## A comparison of volume per atom, formation energy and density in crystals of space group Imm2

Calculations with SevenNet-l3i5 in SevenNet 0.13.0 provided the volume per atom, formation energy and density of 16 crystals of space group Imm2, which are presented in the following table.

```
crystal,volume per atom (Å³),formation energy (eV/atom),density (g/cm³)
ScAl2GaO6,9.610,-2.73,4.57
Si2N2O,12.279,-1.64,2.71
Sr6SiGeO2,26.193,-1.37,4.17
Na3PN2O6,14.430,-1.17,2.15
Sc2GeTe3Se,27.941,-0.90,5.30
AlW2Mo2S8,18.141,-0.79,5.94
Ca2MgPdPt,22.766,-0.78,5.92
YScAlIn2N5,12.364,-0.76,6.18
TiTaVC3,10.222,-0.67,8.55
Cd7Te2Se2S3,29.846,-0.57,5.15
Ge2N2O,14.200,-0.55,4.43
Ag4Au4Sn,18.721,-0.05,13.19
Co3Ni,10.712,-0.03,9.13
Ge9Sn,24.784,0.01,5.17
Si2Ge,21.452,0.01,3.32
Cu2Te,21.608,0.10,6.52
```

Within this set, the formation energy offers no reliable guide to the volume per atom.